The table lists the formation energy, mean nearest-neighbour distance and effective hole mass of 9 crystals that contain cadmium, calculated with PBEsol in SIESTA 5.4.2.

```
crystal      structure  formation energy (eV/atom)  mean nearest-neighbour distance (Å)  hole mass (mₑ)
Zn3CdSe2S2         R3m                     -0.6614                                2.398            0.28
Mg2ZnCd5O8          Cm                     -1.5164                                2.047            0.40
Zn2Cd2HgSe5         Cm                     -0.5006                                2.547            0.12
Cd8TeSe7          P3m1                     -0.5324                                2.662            0.18
MgZn3Cd2O6        P31m                     -1.5671                                1.999            0.43
ZnCd3Se2S2        Cmm2                     -0.6067                                2.465            0.25
K4CdAs2           R-3m                     -0.4355                                2.965            1.88
Zn3CdSe2S2        P3m1                     -0.6893                                2.379            0.32
CdS             P6_3mc                     -0.6637                                2.529            0.31
```

In general, where the mean nearest-neighbour distance is larger, the formation energy is higher too. The trend fails for Cd8TeSe7 against Zn2Cd2HgSe5: Cd8TeSe7 leads in mean nearest-neighbour distance (2.662 Å against 2.547 Å), but its formation energy is lower (-0.5324 eV/atom against -0.5006 eV/atom). K4CdAs2 tops the table in formation energy with -0.4355 eV/atom. MgZn3Cd2O6 sits at the bottom with -1.5671 eV/atom.